This memo covers 17 crystals of four elements. For each one the table gives mean nearest-neighbour distance and Debye temperature, as calculated with PET-OMat-S in UPET.

| crystal | mean nearest-neighbour distance (Å) | elastic Debye temperature (K) |
|---|---|---|
| Cr4WMo3N8 (P-3m1) | 2.08 | 717 |
| Ti3VW2N6 (Amm2) | 2.12 | 644 |
| ZrHf2C2N (C2/m) | 2.30 | 565 |
| Ti3Co3Si2Ge (P-62m) | 2.42 | 522 |
| Al3CoNiIr (P4mm) | 2.51 | 470 |
| Mn3Fe2Ni4Pt3 (Pm) | 2.55 | 421 |
| Ta5Nb3C2N2 (Pm) | 2.18 | 395 |
| LaFe2BiO6 (R-3) | 2.07 | 373 |
| Al6PtRh4Ir (P4/mmm) | 2.60 | 351 |
| Mg2CdCuO4 (Pm) | 2.00 | 329 |
| BaSrMg4Sb4 (P2/m) | 3.01 | 248 |
| Mn2In8CuAu (P422) | 2.79 | 179 |
| CaMgAsBr (Pmm2) | 2.71 | 162 |
| TiCdCu2Te4 (I-42m) | 2.64 | 160 |
| LaInRh2Bi (I4mm) | 2.81 | 160 |
| Cs2KLiCl4 (P4mm) | 2.88 | 123 |
| CdPbSeS (Cm) | 2.67 | 109 |

BaSrMg4Sb4 comes out on top for mean nearest-neighbour distance with 3.01 Å, while Mg2CdCuO4 sits at the bottom with 2.00 Å. Sorting by Debye temperature mostly sorts by mean nearest-neighbour distance in reverse: crystals with a higher Debye temperature generally show a smaller mean nearest-neighbour distance. The trend breaks for Ti3Co3Si2Ge and Mg2CdCuO4. With 522 K against 329 K, the Debye temperature of Ti3Co3Si2Ge is higher, while its mean nearest-neighbour distance of 2.42 Å is larger than the 2.00 Å of Mg2CdCuO4.

Keep in mind that these calculations cannot show whether all of these crystals can be made. Some of them exist only on paper.